# Record of volumes per atom for crystals that contain tin

For 18 crystals that contain tin, the volumes per atom were calculated with PBE using VASP. The results are tabulated below. Mean atomic mass was not a result of the runs. It was worked out from each formula. Volumes from PBE tend to be slightly larger than measured ones. The densities were therefore expected to be slightly low.

| crystal | volume per atom (Å³) | mean atomic mass (u) |
|---|---|---|
| Ta2Sn (I4/mmm) | 19.32 | 160.2 |
| SnPb2S3 (I4/mmm) | 26.46 | 104.9 |
| Ga2SnTe2 (P-3m1) | 33.01 | 102.7 |
| SnSe (P4/mmm) | 24.99 | 98.8 |
| Nb2SnSe (P1) | 21.17 | 95.9 |
| Sn4H (P-43m) | 23.78 | 95.2 |
| ZnSn4N (P-6m2) | 22.44 | 92.4 |
| SnSe3 (P6_3/mmc) | 23.15 | 88.9 |
| NbSnSe4 (C2/m) | 28.20 | 87.9 |
| Sn2PbO3 (P4/nmm) | 19.90 | 82.1 |
| LiSn2 (P2/c) | 24.66 | 81.5 |
| SnBi2O5 (P4/mmm) | 18.23 | 77.1 |
| Tl2Sn2H5 (P4/mmm) | 16.11 | 72.4 |
| GeSn2O2 (P6mm) | 19.46 | 68.4 |
| SnH (CsCl type) | 15.37 | 59.9 |
| GeSn2O3 (Pmmn) | 16.82 | 59.7 |
| Sn2C3 (R-3m) | 16.82 | 54.7 |
| Mg3Sn2N2 (C2/m) | 19.63 | 48.3 |

At the top of the range for volume per atom stood Ga2SnTe2 with 33.01 Å³, and at the bottom stood SnH with 15.37 Å³. A higher mean atomic mass tended to go with a larger volume per atom in this table. Ta2Sn and NbSnSe4 were one exception. Although Ta2Sn had the higher mean atomic mass (160.2 u, against 87.9 u for NbSnSe4), its volume per atom of 19.32 Å³ was smaller than the 28.20 Å³ of NbSnSe4.